Poisson's ratio, minimum optical phonon frequency and volume per atom calculated for crystals of space group Imm2

The Poisson's ratio, minimum optical phonon frequency and volume per atom shown here were obtained from MACE-MPA-0+D3(BJ) calculations in MACE 0.3.16 for 8 crystals of space group Imm2.

| crystal | Poisson's ratio | min. optical phonon at Γ (cm⁻¹) | volume per atom (Å³) |
|---|---|---|---|
| TaNbN2 | 0.3141 | 136.7 | 10.73 |
| YScInN3 | 0.2410 | 127.0 | 12.76 |
| WMo3S8 | 0.2571 | 22.5 | 17.86 |
| Mo2TeS3 | 0.2542 | 23.5 | 19.47 |
| Mg2ZnCd2S5 | 0.3680 | 38.4 | 22.87 |
| In5SbAs2P2 | 0.3383 | 35.7 | 28.56 |
| BeHg4Te5 | 0.3491 | 13.8 | 32.19 |
| CdHg4Te5 | 0.3557 | 19.7 | 35.30 |

When the crystals were compared, those with a higher Poisson's ratio mostly also had a larger volume per atom. An exception to this was TaNbN2: its Poisson's ratio (0.3141) was higher than that of Mo2TeS3 (0.2542), but its volume per atom (10.73 Å³) was smaller than that of Mo2TeS3 (19.47 Å³). Of all the crystals in the table, Mg2ZnCd2S5 had the highest Poisson's ratio (0.3680), and YScInN3 had the lowest Poisson's ratio (0.2410).